Computed ionisation energy, band gap and electron affinity across films that contain oxygen

The table lists the ionisation energy, band gap and electron affinity of 8 films that contain oxygen, calculated with LDA in Quantum ESPRESSO. These calculations start from structures relaxed with another method, PBE.

| crystal | crystal structure | film | ionisation energy (eV) | band gap (eV) | electron affinity (eV) |
|---|---|---|---|---|---|
| Zn3CdO4(10-10) | – | 11 Å, Cd at the surface | 5.457 | 0.3 | 5.126 |
| Al2CO(010) | Ima2 | 7.8 Å | 4.458 | 0.5 | 3.938 |
| ScAl2InO6(010) | P2_1/c | 10.3 Å | 6.435 | 1.6 | 4.795 |
| ZrO2(010) | P2_1/c | 10.5 Å | 4.003 | 2.1 | 1.895 |
| CaTa2O6(100) | P4_2/mnm | 9.8 Å | 7.851 | 2.9 | 4.975 |
| TaAlO4(110) | C2/m | 7.2 Å | 7.552 | 3.9 | 3.631 |
| BaCO3(11-20) | R3m | 5.4 Å | 5.604 | 4.1 | 1.535 |
| Li2CO3(001) | C2/c | 8.7 Å | 6.343 | 5.1 | 1.291 |

The band gap ranges from 0.3 eV for Zn3CdO4(10-10) to 5.1 eV for Li2CO3(001). Most crystals with a larger electron affinity show a smaller band gap, although the pattern is not strict. Compare CaTa2O6(100) and Al2CO(010): the electron affinity is 4.975 eV for CaTa2O6(100) and 3.938 eV for Al2CO(010), yet the band gap of CaTa2O6(100), 2.9 eV, is larger than that of Al2CO(010), 0.5 eV.